**Calculated values of density of states near the Fermi level and Fermi velocity, crystals that contain titanium**

For 16 crystals that contain titanium, the density of states near the Fermi level and Fermi velocity were calculated with LDA in Elk 10.4.9. The results are given below. The calculations use geometries relaxed earlier with PBE. The mean atomic mass is computed from the formula and is not an output of the calculations.

| crystal | structure | mean atomic mass (u) | DOS within 0.2 eV of the Fermi level (states/eV per atom) | mean Fermi velocity (×10⁵ m/s) |
|---|---|---|---|---|
| TiOs | CsCl type | 119.05 | 0.201 | 7.612 |
| TiZnNiCu | P4mm | 58.87 | 0.759 | 2.994 |
| TiCo | CsCl type | 53.40 | 1.300 | 3.132 |
| TiFe | CsCl type | 51.86 | 0.333 | 4.278 |
| TiTaC2 | P4/mmm | 63.21 | 0.306 | 6.677 |
| HfTiCN | R3m | 63.09 | 0.314 | 6.419 |
| TiB | rock salt | 29.34 | 0.616 | 5.640 |
| TiNbN2 | P-6m2 | 42.20 | 0.470 | 3.608 |
| TiNbC2 | P4/mmm | 41.20 | 0.327 | 6.161 |
| TiGa3 | I4/mmm | 64.26 | 0.382 | 5.309 |
| ZrTiGe2 | P4/mmm | 71.09 | 0.306 | 3.327 |
| TiH2 | fluorite | 16.63 | 0.588 | 1.895 |
| ZrTiN2 | R-3m | 41.78 | 0.407 | 6.525 |
| TiAlCoNi | P4mm | 48.12 | 0.988 | 2.513 |
| HfTi3 | Pmmm | 80.52 | 1.720 | 2.715 |
| TiAlCu2 | P4mm | 50.49 | 0.660 | 3.568 |

Crystals with a higher density of states near the Fermi level tend to have a lower Fermi velocity, though not without exception. The tendency does not hold for ZrTiN2 and ZrTiGe2. Although ZrTiN2 has a higher density of states near the Fermi level (0.407 states/eV per atom against 0.306 states/eV per atom), its Fermi velocity is higher (6.525 ×10⁵ m/s against 3.327 ×10⁵ m/s). A further case concerns TiCo and TiH2. Here TiCo has the higher density of states near the Fermi level, 1.300 states/eV per atom against 0.588 states/eV per atom for TiH2, and its Fermi velocity (3.132 ×10⁵ m/s) is still higher than that of TiH2 (1.895 ×10⁵ m/s). Splitting the table, the 3 crystals that contain carbon give a mean Fermi velocity of 6.419 ×10⁵ m/s and the others a mean of 4.086 ×10⁵ m/s.